## Computed band gap and ionisation energy for sheets that contain oxygen

Calculations with PBE+D3 in CP2K supply the band gap and ionisation energy of 6 sheets that contain oxygen, which the following table sets side by side. Before these calculations, PBE+D3(BJ) relaxes the crystal structures.

| crystal | form | band gap (eV) | ionisation energy (eV) |
|---|---|---|---|
| SnO | 3 layers | 0.5 | 4.3 |
| BiIO | 2 layers | 1.6 | 6.3 |
| Hg2GeO4 | 2 layers | 2.2 | 6.7 |
| ZnSn2O3 | single layer | 2.3 | 5.1 |
| InClO | 2 layers | 2.5 | 7.7 |
| CdBiClO2 | single layer | 3.2 | 6.9 |

No crystal here has an ionisation energy above that of InClO, 7.7 eV, and none falls below that of SnO, 4.3 eV. Crystals with a higher ionisation energy mostly have a larger band gap as well. The trend does not hold for BiIO and ZnSn2O3. The ionisation energy of BiIO (6.3 eV) exceeds that of ZnSn2O3 (5.1 eV), while the band gap of BiIO (1.6 eV) is smaller than the 2.3 eV of ZnSn2O3.